# Results for crystals that contain aluminium: minimum optical phonon frequency, maximum zone-centre phonon frequency without LO shift and density of states near the Fermi level

The table below lists minimum optical phonon frequency, maximum zone-centre phonon frequency without LO shift and density of states near the Fermi level for 8 crystals that contain aluminium. All values were calculated at the LDA level with CP2K 2026.2.

```
crystal      structure  min. optical phonon at Γ (cm⁻¹)  max. phonon at Γ, no LO shift (cm⁻¹)  DOS within 0.2 eV of the Fermi level (states/eV per atom)
Al2TeSe2           R3m                           −66.18                                357.24                                                        0.2
AlSbAs2          P-4m2                            38.70                                323.45                                                        0.4
AlSb              Cmcm                            71.39                                249.32                                                        0.4
AlSbPN             R3m                           114.43                                604.89                                                        0.2
Ca3Al            Fm-3m                           125.34                                200.63                                                        0.7
Al2Ni        CdI2 type                           178.01                                371.59                                                        0.4
ScAl3       Cu3Au type                           242.94                                344.34                                                        0.3
Al2Mo     antifluorite                           257.85                                289.78                                                        1.2
```

Crystals with a higher density of states near the Fermi level tend to have a lower maximum zone-centre phonon frequency without LO shift, though not in every case. A counterexample is Al2Ni against ScAl3: its density of states near the Fermi level is higher (0.4 states/eV per atom against 0.3 states/eV per atom), but its maximum zone-centre phonon frequency without LO shift of 371.59 cm⁻¹ is higher than the 344.34 cm⁻¹ of ScAl3.

A negative value in this table stands for an imaginary phonon frequency and means that the structure is unstable in this form.